Table of crystals of space group P2_1/c that contain arsenic with their lattice parameter c and band gap

Calculations with r2SCAN, run in VASP 6.6.1, provide the lattice parameter c and band gap of the 9 crystals of space group P2_1/c that contain arsenic in the table below.

```
crystal,c (Å),band gap (eV)
BiAsO4,8.318,3.9
IrAs2,6.193,0.9
CoAs2,5.936,0.2
NiPtAs4,5.894,0.0
PdPtAs4,6.017,0.0
MgAs4,8.048,0.3
AgPbAsS3,7.394,1.6
RuAs4,7.514,0.3
TaAsO,5.490,0.0
```

The smallest lattice parameter c belongs to TaAsO (5.490 Å), the largest lattice parameter c to BiAsO4 (8.318 Å). Crystals with a larger lattice parameter c mostly have a larger band gap as well. Compare MgAs4 with AgPbAsS3: the lattice parameter c is 8.048 Å for MgAs4 and 7.394 Å for AgPbAsS3, while the band gap is 0.3 eV and 1.6 eV. So the crystal with the larger lattice parameter c here has the smaller band gap.